Debye temperature and elastic constant C44 of crystals that contain lead

The table gives Debye temperature and elastic constant C44 for 8 crystals that contain lead, calculated with MACE-MPA-0 in MACE.

```
crystal                     elastic Debye temperature (K)  C44 (GPa)
ZrHfPb2O6 (R3m)                                    347.36       46.9
PbTiO3 (cubic perovskite)                          476.17       94.1
BaGe2PbO6 (P4/mmm)                                 479.39      131.2
Ti6GaPb (Pm-3)                                     315.85       36.7
MnCo2Pb (Heusler)                                  326.62       90.3
MnCo3Si3Pb (R3)                                    361.43       52.6
CsPbBr3 (cubic perovskite)                         127.33        4.3
YPbPTe (P4/mmm)                                    213.29       14.3
```

Of all entries, BaGe2PbO6 has the highest elastic constant C44 (131.2 GPa) and CsPbBr3 the lowest (4.3 GPa). Broadly, Debye temperature rises with elastic constant C44. MnCo2Pb and ZrHfPb2O6 go against this tendency. The elastic constant C44 of MnCo2Pb is 90.3 GPa and that of ZrHfPb2O6 is 46.9 GPa, but the Debye temperature of MnCo2Pb, 326.62 K, is lower than that of ZrHfPb2O6, 347.36 K.